**Crystals that contain scandium: effective hole mass and band gap**

Each row of the table belongs to one of 8 crystals that contain scandium and gives effective hole mass and band gap, calculated with PBEsol in Quantum ESPRESSO 7.5.

| crystal | structure | hole mass (mₑ) | band gap (eV) |
|---|---|---|---|
| YSc3Ga2N6 | Cm | 0.85 | 2.0 |
| ScGa3O6 | R3 | 1.89 | 3.3 |
| LaScB2O6 | R-3 | 1.78 | 4.8 |
| ScAlO3 | cubic perovskite | 0.63 | 1.4 |
| YSc4GaN6 | Cm | 0.62 | 0.3 |
| Sc5AlN6 | R32 | 0.38 | 0.6 |
| Sc5GaN6 | P-6m2 | 0.31 | 0.9 |
| Sc3PO7 | R3m | 2.91 | 4.7 |

The band gap is largest for LaScB2O6 (4.8 eV) and smallest for YSc4GaN6 (0.3 eV). Crystals with a larger band gap mostly have a larger effective hole mass as well, though not without exceptions. Sc5GaN6 runs against this: its band gap is larger than that of YSc4GaN6 (0.9 eV against 0.3 eV), yet its effective hole mass, 0.31 mₑ, is smaller than the 0.62 mₑ of YSc4GaN6. A mean band gap of 3.5 eV belongs to the 4 crystals that contain oxygen. For the remaining crystals it is 0.9 eV.